## Calculated maximum zone-centre phonon frequency without LO shift and shear modulus of crystals that contain silicon

Below are the maximum zone-centre phonon frequency without LO shift and shear modulus of 9 crystals that contain silicon. All values were calculated with PET-OMat-S in UPET.

| crystal | structure | max. phonon at Γ, no LO shift (cm⁻¹) | shear modulus (GPa) |
|---|---|---|---|
| HfSiO4 | Cmmm | 832.30 | 132 |
| Hf2SiGeO8 | Pm | 840.49 | 116 |
| FeMoSi2 | P2_1 | 439.21 | 94 |
| Ti2PdSi2 | P4/mbm | 470.91 | 94 |
| CaZrMn4Si4 | C2/m | 428.78 | 70 |
| HfTa3Si4 | Pmm2 | 387.06 | 57 |
| Ni2PtSi2Ge | Pmm2 | 414.69 | 47 |
| Hf6TaSi7 | C2/m | 354.17 | 40 |
| Na9Si4 | P6_3/mmc | 404.62 | 10 |

- The shear modulus ranged from 10 GPa for Na9Si4 to 132 GPa for HfSiO4.
- A higher shear modulus tended to go with a higher maximum zone-centre phonon frequency without LO shift.
- One exception was HfSiO4: its shear modulus was higher than that of Hf2SiGeO8 (132 GPa against 116 GPa), yet its maximum zone-centre phonon frequency without LO shift was lower (832.30 cm⁻¹ against 840.49 cm⁻¹).